On the effective hole mass and effective electron mass of crystals that contain oxygen

The following table holds calculated effective hole mass and effective electron mass for 12 crystals that contain oxygen. The calculations used PBE and were run in VASP. The structures entering these calculations are those obtained earlier by relaxation with PBEsol. Only the mean atomic mass comes from the formula. It is not an outcome of the calculations.

| crystal | structure | hole mass (mₑ) | electron mass (mₑ) | mean atomic mass (u) |
|---|---|---|---|---|
| Cu4SeO | P-43m | 0.455 | 0.507 | 58.19 |
| Hf2SnO6 | P-3m1 | 0.982 | 0.600 | 63.52 |
| La4Zr2HfO12 | R-3 | 1.134 | 1.473 | 58.35 |
| Sr2HfTiO6 | P4/m | 1.251 | 0.669 | 49.76 |
| HfZn2SiO6 | R3 | 1.293 | 0.364 | 43.33 |
| Ba5Ta2Nb2O15 | P-3m1 | 1.458 | 0.845 | 61.43 |
| Al3InO6 | R-3 | 1.868 | 0.386 | 29.18 |
| AlInO3 | R3 | 2.109 | 0.297 | 37.96 |
| GeSnO4 | P2_1/m | 2.165 | 0.232 | 42.56 |
| SiGeO4 | C222_1 | 2.671 | 0.529 | 27.45 |
| Si6GeSnO16 | C2 | 3.362 | 0.787 | 25.66 |
| Sn3CO8 | R3m | 4.064 | 0.340 | 41.34 |

The mean atomic mass and the effective hole mass mostly move in opposite directions: crystals with a higher mean atomic mass usually show a smaller effective hole mass. The tendency does not hold for Ba5Ta2Nb2O15 and Cu4SeO. Although Ba5Ta2Nb2O15 has a higher mean atomic mass (61.43 u, compared with 58.19 u), its effective hole mass is larger: 1.458 mₑ against 0.455 mₑ.

GeSnO4 and Al3InO6 form a second exception: GeSnO4 has the higher mean atomic mass (42.56 u against 29.18 u), yet its effective hole mass is larger (2.165 mₑ against 1.868 mₑ). The largest effective hole mass in the table belongs to Sn3CO8, the smallest effective hole mass to Cu4SeO. Averaged over the 4 crystals that contain tin, the effective hole mass is 2.643 mₑ. Over the remaining crystals it is 1.530 mₑ.